This table covers 13 crystals of three elements. Their elastic constant C12, elastic constant C44 and density come from SevenNet-0 calculations run in SevenNet.

```
crystal	structure	C12 (GPa)	C44 (GPa)	density (g/cm³)
K5NaTe3	P-62m	16.10	4.5	2.5
KInPd	half-Heusler	17.03	6.5	5.1
LiI3O8	P-4	17.85	6.9	4.5
Mn3TeS2	P3m1	45.89	14.3	3.9
Ca2ClF3	R3m	34.73	21.5	2.8
Mg2CdCu	Heusler	60.11	25.5	5.1
WSiC2	P6_3mc	174.75	35.2	8.5
HfSi3C4	P3m1	138.72	35.5	5.5
Co3NiPt	P3m1	174.77	42.6	11.0
TiMoGe	R3m	131.51	42.8	6.7
Co2CuSn	Heusler	171.96	62.4	9.5
TiCo6Mo	P4/mmm	118.03	80.0	8.9
Mg6ZnO7	I4/mmm	62.76	99.5	3.9
```

Of all entries, Co3NiPt reaches the highest density (11.0 g/cm³) and K5NaTe3 the lowest (2.5 g/cm³). Crystals with a higher elastic constant C12 mostly have a higher density as well.

The tendency fails for Mn3TeS2 and KInPd. Although Mn3TeS2 has the higher elastic constant C12, 45.89 GPa against 17.03 GPa, its density of 3.9 g/cm³ is lower than the 5.1 g/cm³ of KInPd. A mean density of 9.8 g/cm³ holds for the 3 crystals that contain cobalt. The remaining ones average 4.8 g/cm³.